Listed below are 11 point defects in crystals that contain nitrogen together with their defect formation energy and maximum shift of a host atom. These quantities were computed with MACE-MPA-0, and the calculations were run in MACE.

```
crystal  crystal structure                                      defect  defect formation energy (eV)  max. shift of a host atom (Å)
GaAlN2                P3m1           Ga interstitial, cell of 49 atoms                          6.69                          2.081
InAlN2                P3m1           In interstitial, cell of 37 atoms                          7.45                          1.394
MoN               P6_3/mmc            B interstitial, cell of 33 atoms                          4.80                          0.997
Hf3N4                I-43d           Cu interstitial, cell of 29 atoms                          1.54                          0.477
ScInN2               P-6m2            N interstitial, cell of 33 atoms                          2.22                          0.199
ZrHfCN                P3m1                Hf vacancy, cell of 35 atoms                          5.81                          0.166
Hf4TiN5               R-3m  Hf vacancy (site 2 of 2), cell of 29 atoms                          2.43                          0.109
Sc3InN4             I4/mmm                In vacancy, cell of 31 atoms                          3.49                          0.089
Li3N              P6_3/mmc            H interstitial, cell of 25 atoms                          0.26                          0.086
Al4PN3                P3m1           Li interstitial, cell of 33 atoms                          0.72                          0.080
TaNbN2                Pmm2         Nb-on-Ta antisite, cell of 32 atoms                          0.02                          0.021
```

Of all the entries, the In interstitial in InAlN2 shows the highest defect formation energy (7.45 eV), while the Nb-on-Ta antisite in TaNbN2 shows the lowest defect formation energy (0.02 eV). Crystals with a larger maximum shift of a host atom generally have a higher defect formation energy as well, although the relation is not strict. A counterexample is provided by the Cu interstitial in Hf3N4 and the In vacancy in Sc3InN4. With a maximum shift of a host atom of 0.477 Å, the Cu interstitial in Hf3N4 exceeds the 0.089 Å of the In vacancy in Sc3InN4 in this respect, yet its defect formation energy is lower: 1.54 eV, as opposed to 3.49 eV for the In vacancy in Sc3InN4. Energies are given for neutral defects, with the pure elements serving as the reference for atoms added or removed.